# Calculated distance to the site's neighbours, change in volume per atom and substitution energy of titanium-doped crystals that contain vanadium

Calculations with r2SCAN, performed in the unnamed plane-wave code, provide the distance to the site's neighbours, change in volume per atom and substitution energy of the 16 titanium-doped crystals that contain vanadium shown below.

```json
[
  {"crystal": "V3Sn", "crystal structure": "Pm-3n", "defect": "Ti-doped, cell of 32 atoms", "mean distance to neighbours (Å)": 2.9014, "change in volume (%)": 0.75, "substitution energy (eV)": -0.09},
  {"crystal": "V3Pd", "crystal structure": "Pm-3n", "defect": "Ti-doped, cell of 32 atoms", "mean distance to neighbours (Å)": 2.8091, "change in volume (%)": 0.63, "substitution energy (eV)": -0.40},
  {"crystal": "HfV2", "crystal structure": "cubic Laves", "defect": "Ti-doped, cell of 24 atoms", "mean distance to neighbours (Å)": 2.7551, "change in volume (%)": 1.55, "substitution energy (eV)": 0.29},
  {"crystal": "V3Ni", "crystal structure": "Pm-3n", "defect": "Ti-doped, cell of 32 atoms", "mean distance to neighbours (Å)": 2.7245, "change in volume (%)": 0.70, "substitution energy (eV)": -0.10},
  {"crystal": "VIr3", "crystal structure": "Cu3Au type", "defect": "Ti-doped, cell of 32 atoms", "mean distance to neighbours (Å)": 2.7209, "change in volume (%)": 0.41, "substitution energy (eV)": -1.16},
  {"crystal": "V", "crystal structure": "bcc", "defect": "Ti-doped, cell of 32 atoms", "mean distance to neighbours (Å)": 2.6515, "change in volume (%)": 0.80, "substitution energy (eV)": 0.34},
  {"crystal": "V7Co", "crystal structure": "Im-3m", "defect": "Ti-doped, cell of 32 atoms", "mean distance to neighbours (Å)": 2.5945, "change in volume (%)": 0.82, "substitution energy (eV)": 0.55},
  {"crystal": "TaV2", "crystal structure": "cubic Laves", "defect": "Ti-doped, cell of 24 atoms", "mean distance to neighbours (Å)": 2.5791, "change in volume (%)": 0.88, "substitution energy (eV)": 0.72},
  {"crystal": "ZrVN2", "crystal structure": "P-3m1", "defect": "Ti-doped, −4.5% biaxial strain in the (0001) plane, cell of 36 atoms", "mean distance to neighbours (Å)": 2.2382, "change in volume (%)": -0.75, "substitution energy (eV)": -0.75},
  {"crystal": "Ta2VC3", "crystal structure": "Immm", "defect": "Ti-doped, cell of 30 atoms", "mean distance to neighbours (Å)": 2.1792, "change in volume (%)": -0.65, "substitution energy (eV)": -0.94},
  {"crystal": "TaVC2", "crystal structure": "R-3m", "defect": "Ti-doped, cell of 28 atoms", "mean distance to neighbours (Å)": 2.1697, "change in volume (%)": -0.79, "substitution energy (eV)": -0.97},
  {"crystal": "Ta3Nb2VC3", "crystal structure": "P3m1", "defect": "Ti-doped, cell of 36 atoms", "mean distance to neighbours (Å)": 2.1494, "change in volume (%)": -0.36, "substitution energy (eV)": -0.29},
  {"crystal": "VWN2", "crystal structure": "Pmm2", "defect": "Ti-doped, cell of 32 atoms", "mean distance to neighbours (Å)": 2.1342, "change in volume (%)": 0.59, "substitution energy (eV)": -1.45},
  {"crystal": "BiVO4", "crystal structure": "I4_1/amd", "defect": "Ti-doped, cell of 36 atoms", "mean distance to neighbours (Å)": 1.8162, "change in volume (%)": -0.47, "substitution energy (eV)": 0.85},
  {"crystal": "Na3VO4", "crystal structure": "I-42m", "defect": "Ti-doped, cell of 32 atoms", "mean distance to neighbours (Å)": 1.8153, "change in volume (%)": 1.37, "substitution energy (eV)": 1.73},
  {"crystal": "Ba3V2O8", "crystal structure": "R-3m", "defect": "Ti-doped, cell of 26 atoms", "mean distance to neighbours (Å)": 1.8047, "change in volume (%)": 1.40, "substitution energy (eV)": 1.93}
]
```

There is a general tendency for the substitution energy to be higher when the change in volume per atom is larger. Compared with Ti-doped BiVO4, Ti-doped V3Sn has a larger change in volume per atom (0.75 % versus -0.47 %) but a lower substitution energy (-0.09 eV versus 0.85 eV), contrary to the general pattern. A further exception is Ti-doped VWN2, whose change in volume per atom of 0.59 % is larger than the -0.75 % of Ti-doped ZrVN2, yet whose substitution energy of -1.45 eV is lower than that of Ti-doped ZrVN2 (-0.75 eV). A mean substitution energy of 1.50 eV is found for the 3 crystals that contain oxygen, against -0.33 eV for all others in the table. Of the crystals listed, Ti-doped Ba3V2O8 has the highest substitution energy, at 1.93 eV, and Ti-doped VWN2 has the lowest, at -1.45 eV. Each defect is neutral, and its energy is taken relative to the pure elements with which atoms are exchanged.